## Calculated values of distance to the site's neighbours, change in volume per atom and maximum gap near the Fermi level for silicon-doped crystals

Using GPAW 26.7.0 with PBEsol, I obtained the distance to the site's neighbours, change in volume per atom and maximum gap near the Fermi level of 10 silicon-doped crystals, listed in the table below.

| crystal | crystal structure | defect | mean distance to neighbours (Å) | change in volume (%) | max. gap near the Fermi level (eV) |
|---|---|---|---|---|---|
| K2AlF5 | P4/mmm | Si-doped, cell of 32 atoms | 1.723 | 5.3 | 6.06 |
| Ge3N4 | Fd-3m | Si-doped, cell of 28 atoms | 1.815 | -1.5 | 1.98 |
| Al4C3 | R-3m | Si-doped, cell of 28 atoms | 1.918 | -1.2 | 1.38 |
| Na3AsS4 | I-43m | Si-doped, cell of 32 atoms | 2.143 | -1.2 | 1.38 |
| AlAgAs2P2 | C2 | Si-doped, cell of 24 atoms | 2.380 | -0.6 | 0.82 |
| Ga3AlAs4 | P3m1 | Si-doped, cell of 32 atoms | 2.404 | -0.2 | 0.53 |
| AlGa3SbAs3 | Pmm2 | Si-doped, cell of 32 atoms | 2.417 | -0.1 | 0.23 |
| Al2CdS4 | spinel | Si-doped, cell of 28 atoms | 2.433 | 0.0 | 1.40 |
| Al3In2As3P2 | R3m | Si-doped, cell of 30 atoms | 2.449 | 0.6 | 0.82 |
| Al2Ga2SbAs3 | P-4m2 | Si-doped, cell of 32 atoms | 2.451 | -1.6 | 0.63 |

In this set, the change in volume per atom is largest for Si-doped K2AlF5 and smallest for Si-doped Al2Ga2SbAs3. In this table I see no clear relation between the change in volume per atom and the maximum gap near the Fermi level.